**Computed band gaps of crystals that contain lead**

We calculated the band gaps of 9 crystals that contain lead with vdW-DF-cx. The runs were done in Quantum ESPRESSO 7.5. The table below collects the results. Before computing these properties, we relaxed each structure with PBEsol. The mean atomic mass follows from the composition. It is not an output of the calculations.

| crystal | structure | mean atomic mass (u) | band gap (eV) |
|---|---|---|---|
| Si2Ge2PbC | Imm2 | 70.1 | 0.000 |
| Si6Ge7Pb2C | P3m1 | 69.0 | 0.000 |
| SiPb3 | P-6m2 | 162.4 | 0.000 |
| SnPbSbCl | R3m | 120.8 | 0.000 |
| Pb5TeSe2S2 | R-3m | 138.6 | 0.335 |
| ZnPbS2 | Pmmn | 84.2 | 0.337 |
| CdPbS2 | Pmmn | 95.9 | 0.619 |
| MgPbSeS | R3m | 85.6 | 0.750 |
| MgPbS2 | Pmmn | 73.9 | 1.124 |

A similar band gap does not imply a similar mean atomic mass here. Pb5TeSe2S2 and ZnPbS2 have band gaps of 0.335 eV and 0.337 eV but mean atomic masses of 138.6 u and 84.2 u. The band gap and the mean atomic mass show no clear relation in this table.